We calculated the outward shift of the neighbours, defect formation energy, density of states near the Fermi level and maximum shift of a host atom of 8 point defects in crystals that contain palladium. The method was PBEsol, and the program was GPAW. The results fill the table below.

\begin{tabular}{lrrrrrr}
\hline
crystal & crystal structure & defect & mean outward shift of neighbours (Å) & defect formation energy (eV) & DOS within 0.4 eV of the Fermi level (states/eV per atom) & max. shift of a host atom (Å) \\
\hline
HfNi2PdGe2 & P4mm & Ni-on-Ge antisite (next to 4 Hf, 4 Ni and 1 Pd), cell of 24 atoms & -0.07 & 0.7 & 0.8 & 0.165 \\
PdSe2 & Pa-3 & Pd vacancy, cell of 23 atoms & 0.00 & 0.8 & 0.6 & 0.075 \\
Ca2Pd3Ge & R-3m & Ge vacancy, cell of 23 atoms & 0.02 & 2.8 & 0.4 & 0.076 \\
Al2Ga2PdGe & R3m & Ga-on-Al antisite (10-fold site), cell of 24 atoms & 0.01 & 0.2 & 0.3 & 0.029 \\
LiPd2Ge & Heusler & Pd vacancy, cell of 31 atoms & -0.15 & 0.8 & 0.4 & 0.313 \\
ZnPd & P4/mmm & Zn-on-Pd antisite, cell of 32 atoms & 0.00 & 0.2 & 0.3 & 0.081 \\
LiPd2Sn & Heusler & Sn-on-Li antisite, cell of 32 atoms & -0.01 & 1.2 & 0.4 & 0.096 \\
TiPd2MoSi4 & P4/mmm & Ti vacancy, cell of 31 atoms & -0.07 & 2.1 & 0.5 & 0.115 \\
\hline
\end{tabular}

The outward shift of the neighbours ranges from −0.15 Å for the Pd vacancy in LiPd2Ge up to 0.02 Å for the Ge vacancy in Ca2Pd3Ge. The maximum shift of a host atom and the outward shift of the neighbours tend to move in opposite directions. Where the maximum shift of a host atom is larger, the outward shift of the neighbours is usually smaller. The tendency does not hold for the Ge vacancy in Ca2Pd3Ge and the Pd vacancy in PdSe2. With 0.076 Å against 0.075 Å, the Ge vacancy in Ca2Pd3Ge has the larger maximum shift of a host atom, but with 0.02 Å against 0.00 Å, its outward shift of the neighbours is larger. The defects are neutral. Their energies are for atoms exchanged with the pure elements.